Calculated density, volume per atom and density of states near the Fermi level for crystals of space group C2/m

This page collects calculated values of density, volume per atom and density of states near the Fermi level for 7 crystals of space group C2/m. All calculations were carried out in SIESTA 5.4.2 with LDA.

| crystal | density (g/cm³) | volume per atom (Å³) | DOS within 0.2 eV of the Fermi level (states/eV per atom) |
|---|---|---|---|
| GeSn | 7.032 | 22.6 | 0.4 |
| Te | 6.746 | 31.4 | 0.5 |
| Zn2Ni3Sn2 | 8.445 | 15.3 | 0.4 |
| MoP2 | 6.151 | 14.2 | 0.2 |
| V3S4 | 4.646 | 14.4 | 0.7 |
| Li2C3 | 1.816 | 9.1 | 0.2 |
| Hf5C2N3 | 13.877 | 11.5 | 0.2 |

- Crystals with a larger volume per atom tend to have a higher density of states near the Fermi level as well, although the trend is not without exceptions.
- GeSn and V3S4 run counter to this tendency. GeSn has the larger volume per atom of the two, 22.6 Å³ against 14.4 Å³, but a lower density of states near the Fermi level, 0.4 states/eV per atom against 0.7 states/eV per atom.
- The volumes per atom range from 9.1 Å³ for Li2C3 to 31.4 Å³ for Te.